Each row is one of 11 crystals of space group Pmmm. The columns give the density of states near the Fermi level, mean nearest-neighbour distance and formation energy. These are calculated values (PBEsol, Quantum ESPRESSO).

```json
[
  {"crystal": "CoNiPdPt", "DOS within 0.2 eV of the Fermi level (states/eV per atom)": 1.4, "mean nearest-neighbour distance (Å)": 2.60, "formation energy (eV/atom)": -0.0097},
  {"crystal": "Zr2SiGe", "DOS within 0.2 eV of the Fermi level (states/eV per atom)": 0.4, "mean nearest-neighbour distance (Å)": 2.73, "formation energy (eV/atom)": -0.6572},
  {"crystal": "Fe2Co3Ni2Pt", "DOS within 0.2 eV of the Fermi level (states/eV per atom)": 0.8, "mean nearest-neighbour distance (Å)": 2.47, "formation energy (eV/atom)": -0.0802},
  {"crystal": "AlAgPtRh", "DOS within 0.2 eV of the Fermi level (states/eV per atom)": 0.8, "mean nearest-neighbour distance (Å)": 2.70, "formation energy (eV/atom)": -0.4020},
  {"crystal": "Fe2CoNi3Pt2", "DOS within 0.2 eV of the Fermi level (states/eV per atom)": 0.6, "mean nearest-neighbour distance (Å)": 2.55, "formation energy (eV/atom)": -0.1560},
  {"crystal": "Mn3In2Co3N2", "DOS within 0.2 eV of the Fermi level (states/eV per atom)": 1.0, "mean nearest-neighbour distance (Å)": 2.06, "formation energy (eV/atom)": -0.1827},
  {"crystal": "Sc2ZrAs2S2", "DOS within 0.2 eV of the Fermi level (states/eV per atom)": 0.4, "mean nearest-neighbour distance (Å)": 2.59, "formation energy (eV/atom)": -1.3819},
  {"crystal": "ZrTi3Si4", "DOS within 0.2 eV of the Fermi level (states/eV per atom)": 0.6, "mean nearest-neighbour distance (Å)": 2.63, "formation energy (eV/atom)": -0.6015},
  {"crystal": "Hf3TiN4", "DOS within 0.2 eV of the Fermi level (states/eV per atom)": 0.3, "mean nearest-neighbour distance (Å)": 2.20, "formation energy (eV/atom)": -1.9358},
  {"crystal": "TaCoNiRu", "DOS within 0.2 eV of the Fermi level (states/eV per atom)": 0.9, "mean nearest-neighbour distance (Å)": 2.61, "formation energy (eV/atom)": -0.2637},
  {"crystal": "AlNiAgPt", "DOS within 0.2 eV of the Fermi level (states/eV per atom)": 0.3, "mean nearest-neighbour distance (Å)": 2.63, "formation energy (eV/atom)": -0.4042}
]
```

Knowing the formation energy of a crystal in this table does not help you guess its mean nearest-neighbour distance. The mean nearest-neighbour distance is largest for Zr2SiGe (2.73 Å) and smallest for Mn3In2Co3N2 (2.06 Å).